Calculated volume per atom and density for crystals of two elements

The volume per atom and density shown here were obtained from PBE calculations in VASP for 7 crystals of two elements. No calculation was needed for the mean atomic mass, as it was obtained from the formula of each crystal.

| crystal | volume per atom (Å³) | mean atomic mass (u) | density (g/cm³) |
|---|---|---|---|
| Cd4Se (P4/mmm) | 28.72 | 106 | 6.11 |
| NaAu (R-3m) | 26.98 | 110 | 6.77 |
| Si5As3 (Cm) | 22.31 | 46 | 3.40 |
| KF (P2_1/c) | 19.97 | 29 | 2.42 |
| Mo3H (P6mm) | 15.00 | 72 | 7.99 |
| Be2Se (F-43m) | 14.20 | 32 | 3.78 |
| ZnO5 (F-43m) | 9.00 | 24 | 4.47 |

Cd4Se came out with the largest volume per atom, 28.72 Å³, and ZnO5 with the smallest volume per atom, 9.00 Å³. Crystals with a higher mean atomic mass tended to have a larger volume per atom as well. The trend was broken by NaAu and Cd4Se: although the mean atomic mass of NaAu (110 u) was higher than that of Cd4Se (106 u), its volume per atom (26.98 Å³) was smaller than that of Cd4Se (28.72 Å³).

PBE usually gives volumes slightly larger than measured ones, and therefore densities that are slightly too low.